## Results for crystals that contain germanium: minimum direct gaps

We calculated minimum direct gaps for 8 crystals that contain germanium with optB86b-vdW in VASP, and the results are collected in the table below. We did not relax the structures in this step. That had already been done with PBE. Keep in mind that the mean atomic mass is taken from the formula rather than calculated.

```
crystal	minimum direct gap (eV)	mean atomic mass (u)
Si5Ge3 (Pm)	0.3	44.8
Sc2GeTe3Se (Imm2)	0.4	89.2
ZnGeP2 (I-42d)	1.2	50.0
SiGe (zinc blende)	1.3	50.4
GeO2 (P3_221)	3.1	34.9
ZrGeO4 (I-4m2)	3.1	38.0
GeCO4 (Cc)	3.6	24.8
Si3GeO8 (P-4)	5.1	23.7
```

Si3GeO8 comes out on top for minimum direct gap with 5.1 eV, while Si5Ge3 sits at the bottom with 0.3 eV. In most cases a higher mean atomic mass goes along with a smaller minimum direct gap. SiGe and Si5Ge3 are a case where it does not hold. SiGe has 50.4 u for mean atomic mass and Si5Ge3 has 44.8 u, yet the minimum direct gap of SiGe is larger, at 1.3 eV against 0.3 eV. If we split the table, the 4 crystals that contain oxygen come to 3.7 eV on average for minimum direct gap, and the remaining ones to 0.8 eV.